Using MACE, the density and Young's modulus of the 10 crystals of two elements collected in this table were computed with MACE-MPA-0.

| crystal | structure | density (g/cm³) | Young's modulus (GPa) |
|---|---|---|---|
| Co3Cu | Pmmm | 8.894 | 229.5 |
| Nb5W | P2/m | 10.053 | 76.1 |
| Cu3Ir | P6_3/mmc | 12.577 | 135.7 |
| Ti2Mo5 | C2/m | 8.604 | 214.9 |
| BN | wurtzite | 3.521 | 751.1 |
| BeSe | wurtzite | 4.080 | 115.6 |
| Ge9Sn | Imm2 | 5.253 | 90.8 |
| Sr3Sb4 | Fdd2 | 5.070 | 35.7 |
| Co3Ni | P2/m | 8.982 | 255.0 |
| NdSe | rock salt | 6.939 | 71.6 |

No clear relation between the Young's modulus and the density is apparent in this table. Of all entries, BN has the lowest density at 3.521 g/cm³, whereas Cu3Ir reaches 12.577 g/cm³, the highest density listed.